The table below lists the volume per atom and density of 19 crystals that contain antimony, all calculated with PBEsol in VASP 6.6.1.

```
crystal	volume per atom (Å³)	density (g/cm³)
CeAuSb2 (P4/nmm)	23.8	10.1
CeAgSb2 (P4/nmm)	24.1	8.5
Ga3SbAs2 (P2/m)	20.2	6.6
CdSb4 (P2_1/c)	31.5	6.3
Ge2Sb2Te5 (P1)	30.0	6.3
GaBSb2 (R3m)	23.0	5.9
ZnIn2SnSb4 (Amm2)	32.8	5.7
In8Sb4As3P (P3m1)	31.0	5.6
AlGa4BSb6 (Cm)	26.7	5.4
AlGa4Sb5 (Cm)	28.7	5.3
Ga6Sb3AsP2 (Pmm2)	24.5	5.2
Al2SbAs (P-3m1)	20.5	5.1
Al4Ga4Sb7As (R3m)	28.1	4.8
Ga4SbAs2P3 (Cm)	22.7	4.7
SbBr3 (P6_3)	33.8	4.4
Mg3Si2GeSb6 (P31m)	30.8	4.2
KCdSb (P6_3mc)	38.4	3.9
Al2InBSbP3 (Pmm2)	20.9	3.9
NaSbF6 (Fm-3m)	18.4	2.9
```

As far as this table goes, the density and the volume per atom are not related in any obvious way. Keep in mind that density equals mean atomic mass over volume per atom. In u and Å³ this needs a factor of 1.6605 to come out in g/cm³. The highest density belongs to CeAuSb2, with 10.1 g/cm³, and the lowest density to NaSbF6, with 2.9 g/cm³.